### Crystals that contain indium: minimum optical phonon frequency, formation energy and basal-plane lattice thermal conductivity at 300 K

Calculated minimum optical phonon frequency, formation energy and basal-plane lattice thermal conductivity at 300 K (method PBEsol, code unnamed) are tabulated for 9 crystals that contain indium. Mean atomic masses are taken from the chemical formula, not calculated.

```
crystal     structure  min. optical phonon at Γ (cm⁻¹)  mean atomic mass (u)  formation energy (eV/atom)  basal-plane lattice thermal conductivity at 300 K (W/(m K))
AlIn4As2P3        R3m                             33.3                  72.9                       -0.24                                                           18
AlGaIn2N4         R3m                             64.7                  47.8                       -0.41                                                           73
In7Sb6As          R3m                             20.0                 114.9                       -0.08                                                            9
CuInS2           P3m1                             42.0                  60.6                       -0.45                                                            8
AlGa2InAs4       P3m1                             39.2                  72.6                       -0.29                                                           19
Al5InSb6         P3m1                             26.9                  81.7                       -0.10                                                           16
InAgHg2Te4      I-42m                             25.2                 141.8                       -0.18                                                            2
Al3GaInSb5        R3m                             29.3                  87.4                       -0.10                                                           15
CuInS2            R3m                             43.5                  60.6                       -0.46                                                            6
```

A higher mean atomic mass mostly goes with a lower minimum optical phonon frequency. The trend does not hold for InAgHg2Te4 compared with In7Sb6As. With a mean atomic mass of 141.8 u against 114.9 u, InAgHg2Te4 still has the higher minimum optical phonon frequency, 25.2 cm⁻¹ against 20.0 cm⁻¹. The mean minimum optical phonon frequency is 25.4 cm⁻¹ for the 3 crystals that contain antimony and 41.3 cm⁻¹ for all others.